Results for crystals that contain oxygen: volume per atom and band gap

Below are the volume per atom and band gap of 10 crystals that contain oxygen. All values were calculated with PBE in SIESTA.

```
crystal                    volume per atom (Å³)  band gap (eV)
In3Ag5O4 (Cmmm)                            17.8          0.000
LiInO (P4_222)                             17.5          0.000
HfTiV2O8 (Pm)                              16.6          0.197
Sr2ZrNbO6 (P4/mmm)                         13.9          0.000
CaHfO3 (cubic perovskite)                  13.9          3.609
CdCuO2 (P-4m2)                             12.2          0.000
Co2NiPbO4 (P2/m)                           11.4          0.000
TaVO4 (Cmmm)                               11.2          0.000
AlGa2InO6 (P-3m1)                          11.2          1.815
TiTaO4 (P-4m2)                             10.5          0.000
```

We saw no clear link between the volume per atom and the band gap of these crystals. Co2NiPbO4 (11.4 Å³) and AlGa2InO6 (11.2 Å³) were close in volume per atom but far apart in band gap, at 0.000 eV and 1.815 eV.

With PBE, calculated band gaps tend to come out smaller than measured values.